Using VASP 6.6.1 with PBEsol, we obtained the minimum direct gap, volume per atom and density of 14 crystals that contain germanium, listed in the table below. The mean atomic mass column is computed from the chemical formula alone.

| crystal | minimum direct gap (eV) | mean atomic mass (u) | volume per atom (Å³) | density (g/cm³) |
|---|---|---|---|---|
| ZrGeO4 (C2/m) | 3.7 | 38.0 | 12.96 | 4.9 |
| SiGe3 (R-3m) | 0.2 | 61.5 | 22.02 | 4.6 |
| La3GeI5 (P-1) | 0.3 | 124.9 | 39.06 | 5.3 |
| SiGe (P2_1/m) | 0.5 | 50.4 | 21.48 | 3.9 |
| Sr2MgGe2O7 (P-42_1m) | 3.7 | 38.1 | 14.75 | 4.3 |
| CaGeN2 (R-3m) | 1.7 | 35.2 | 17.26 | 3.4 |
| Ti3GeO8 (P312) | 3.5 | 28.7 | 23.11 | 2.1 |
| SrAlGeH (P3m1) | 1.3 | 47.1 | 18.77 | 4.2 |
| SiGeSn4O8 (P3m1) | 1.4 | 50.3 | 15.96 | 5.2 |
| Hg2GeSe4 (I-4) | 0.3 | 112.8 | 26.10 | 7.2 |
| K3AuGe4 (Pmmn) | 0.8 | 75.6 | 29.64 | 4.2 |
| Zn2GeO4 (I-42d) | 1.9 | 38.2 | 12.07 | 5.3 |
| CsGeI3 (R3m) | 0.4 | 117.2 | 39.94 | 4.9 |
| HfGe5N8 (R-3m) | 1.0 | 46.7 | 10.57 | 7.3 |

In most pairs of crystals, the one with the larger volume per atom also has the higher mean atomic mass. An exception appears between Ti3GeO8 (volume per atom 23.11 Å³, mean atomic mass 28.7 u) and SiGeSn4O8 (volume per atom 15.96 Å³, mean atomic mass 50.3 u). The volume per atom is larger for Ti3GeO8, but its mean atomic mass is lower.